### Point defects in crystals that contain lithium and their calculated outward shift of the neighbours, maximum shift of a host atom, defect formation energy and gap between filled and empty levels

In this experiment the outward shift of the neighbours, maximum shift of a host atom, defect formation energy and gap between filled and empty levels of 8 point defects in crystals that contain lithium were computed with PBEsol, and VASP was used for all runs. The table collects the results.

| crystal | crystal structure | defect | mean outward shift of neighbours (Å) | max. shift of a host atom (Å) | defect formation energy (eV) | gap between filled and empty levels (eV) |
|---|---|---|---|---|---|---|
| Li3NbTe2S2 | Cmm2 | S-on-Te antisite, cell of 32 atoms | −0.30 | 0.4 | −1.141 | 1.18 |
| NaLiNb2O6 | R3 | Li-on-Na antisite, cell of 40 atoms | −0.08 | 0.1 | −0.282 | 3.17 |
| Li2NbBiO6 | R3 | Nb-on-Bi antisite, cell of 40 atoms | −0.12 | 0.2 | −7.305 | 1.81 |
| Li7SbO6 | R3 | Li vacancy (site 3 of 3), cell of 27 atoms | 0.14 | 0.3 | 3.944 | 0.00 |
| NaLiAl2O4 | C2/m | Na-on-Li antisite, cell of 32 atoms | 0.04 | 0.1 | 0.795 | 5.56 |
| Li2SnN2 | P-3m1 | Li-on-Sn antisite, cell of 30 atoms | 0.11 | 0.2 | 3.373 | 0.00 |
| Li3Sb | P6_3/mmc | Li vacancy (11-fold site), +2.4% biaxial strain in the (0001) plane, cell of 23 atoms | −0.07 | 0.3 | 0.859 | 0.00 |
| Li8CeO6 | R-3 | Li vacancy (3-fold site), cell of 29 atoms | 0.19 | 0.2 | 3.971 | 0.00 |

- If only the 5 crystals that contain oxygen are taken, the mean gap between filled and empty levels is 2.11 eV. For the crystals that remain it is 0.39 eV.
- In most pairs of crystals, the one with the larger gap between filled and empty levels has the lower defect formation energy.
- The gap between filled and empty levels of the Na-on-Li antisite in NaLiAl2O4 is larger than that of the S-on-Te antisite in Li3NbTe2S2, 5.56 eV compared with 1.18 eV, and still its defect formation energy is higher: 0.795 eV for the Na-on-Li antisite in NaLiAl2O4, −1.141 eV for the S-on-Te antisite in Li3NbTe2S2.

In these calculations the defects carry no charge. The energies assume that atoms are exchanged with the pure elements.